The table lists the lattice parameter a and minimum optical phonon frequency of 10 crystals of space group Fm-3m, calculated with MACE-MPA-0+D3(BJ) in MACE.

| crystal | a (Å) | min. optical phonon at Γ (cm⁻¹) |
|---|---|---|
| Ca2TiSnO6 | 7.9062 | −229.6 |
| BaCaZr2O6 | 8.3742 | −193.5 |
| TiCd2SiO6 | 7.4349 | −240.3 |
| Ca2SnPbO6 | 8.2727 | −252.8 |
| NaLaSn2O6 | 8.0911 | −243.4 |
| Ba2SnPbO6 | 8.4762 | −108.7 |
| TiSnPb2O6 | 8.0458 | −147.3 |
| Tl3BiCl6 | 11.3495 | −75.4 |
| Zn6WO8 | 8.7209 | 55.8 |
| Sr2SnPbO6 | 8.3536 | −199.4 |

- Of the crystals in the table, Zn6WO8 has the highest minimum optical phonon frequency at 55.8 cm⁻¹, and Ca2SnPbO6 has the lowest, at −252.8 cm⁻¹.
- As a rule, the crystals with the larger lattice parameter a are also those whose minimum optical phonon frequency is higher.
- The trend does not hold everywhere. Compared with Ca2TiSnO6, Ca2SnPbO6 has a larger lattice parameter a (8.2727 Å against 7.9062 Å), but its minimum optical phonon frequency is lower (−252.8 cm⁻¹ against −229.6 cm⁻¹).
- The series Ca2SnPbO6 −252.8 cm⁻¹, Sr2SnPbO6 −199.4 cm⁻¹, Ba2SnPbO6 −108.7 cm⁻¹ differs only in one element, taken from successive rows of the same group. The minimum optical phonon frequency rises with each step.
- Taking the 3 crystals that contain calcium as a group, their mean minimum optical phonon frequency is −225.3 cm⁻¹. The remaining crystals average −137.0 cm⁻¹.

In the table of phonon frequencies, negative values stand for imaginary frequencies, which indicate that the structure is not stable in this form.